**Crystals that contain sulfur: minimum direct gaps**

The table lists the minimum direct gaps of 6 crystals that contain sulfur, calculated with rSCAN in Quantum ESPRESSO 7.5. The structures used here are those relaxed with HSE06. The mean atomic mass comes from the formula alone, not from the calculations.

```
crystal,minimum direct gap (eV),mean atomic mass (u)
RbLiS (P4/nmm),3.325,41.49
RbKS (P4/nmm),2.515,52.21
CsRbS (P4/nmm),2.275,83.48
AlCuS2 (P6_3/mmc),2.070,38.66
ZrSiS4 (I4_1/amd),2.038,41.26
CdS (wurtzite),1.426,72.23
```

In this table, the mean atomic mass and the minimum direct gap show no clear relation. In the table, RbLiS has the largest minimum direct gap, at 3.325 eV, and CdS has the smallest minimum direct gap, at 1.426 eV. For the 3 crystals that contain rubidium, the minimum direct gap averages 2.705 eV, compared with 1.845 eV for all others.